**Results for point defects in crystals that contain nitrogen, distance to the site's neighbours, substitution energy and change in volume per atom**

The table below lists distance to the site's neighbours, substitution energy and change in volume per atom for 9 point defects in crystals that contain nitrogen, all calculated with SevenNet-0 in SevenNet.

| crystal | crystal structure | defect | mean distance to neighbours (Å) | substitution energy (eV) | change in volume (%) |
|---|---|---|---|---|---|
| In3SbAsN | P3m1 | Si-doped, cell of 24 atoms | 2.5644 | 0.9 | -0.3 |
| InN | wurtzite | Cd-doped, cell of 36 atoms | 2.2706 | 1.4 | 0.8 |
| YSc2InN4 | Pmmm | C-doped, cell of 32 atoms | 2.3394 | 2.6 | 0.6 |
| Ge2SiN4 | R3m | B-doped, cell of 28 atoms | 1.7702 | 3.2 | -1.3 |
| HfN | rock salt | Se-doped, cell of 32 atoms | 2.5059 | 4.2 | 4.5 |
| TaNbVN3 | P3m1 | Sb-doped, cell of 24 atoms | 2.4089 | 4.7 | 2.2 |
| TaNbCN | Amm2 | Bi-doped, cell of 24 atoms | 2.4802 | 6.0 | 4.6 |
| Zr2TiN3 | I4/mmm | Bi-doped, cell of 30 atoms | 2.4926 | 6.8 | 2.3 |
| AlN | wurtzite | Si-doped, cell of 36 atoms | 2.2986 | 7.4 | 5.0 |

For these crystals, knowing the change in volume per atom tells you little about the distance to the site's neighbours. Si-doped In3SbAsN has the largest distance to the site's neighbours here (2.5644 Å), and B-doped Ge2SiN4 the smallest (1.7702 Å).

Energies refer to neutral defects, with atoms exchanged with the pure elements.